## Calculated density of states near the Fermi level and volume per atom of crystals of space group R-3m

The following table contains calculated density of states near the Fermi level and volume per atom for 14 crystals of space group R-3m. The calculations used PBE as implemented in VASP.

| crystal | DOS within 0.2 eV of the Fermi level (states/eV per atom) | volume per atom (Å³) |
|---|---|---|
| InBi | 0.61 | 30.25 |
| Ca2Zn3Si | 0.48 | 19.65 |
| ZnCd2Ag4Pd | 0.28 | 17.84 |
| Sc2Al3Fe | 0.89 | 17.01 |
| Zr5Al2C3 | 0.29 | 16.60 |
| Hf2AsC | 0.36 | 15.96 |
| NbCr | 1.13 | 15.36 |
| Nb5Al2C3 | 0.33 | 13.97 |
| Zr2Co3Ni | 1.24 | 13.77 |
| Ti2C | 0.64 | 13.25 |
| Zr3TaC4 | 0.25 | 12.55 |
| Al2Ni3Cu3 | 0.50 | 11.93 |
| Zr2Ti3N5 | 0.41 | 10.63 |
| Al2RuB6 | 0.44 | 8.61 |

The highest and lowest values of the density of states near the Fermi level are those of Zr2Co3Ni (1.24 states/eV per atom) and Zr3TaC4 (0.25 states/eV per atom). For these crystals, the volume per atom and the density of states near the Fermi level appear unrelated. Although their volume per atom is almost equal, 13.97 Å³ for Nb5Al2C3 and 13.77 Å³ for Zr2Co3Ni, the two differ clearly in density of states near the Fermi level: 0.33 states/eV per atom against 1.24 states/eV per atom. Averaged over the 5 crystals that contain carbon, the density of states near the Fermi level is 0.37 states/eV per atom. Over the other crystals it is 0.66 states/eV per atom.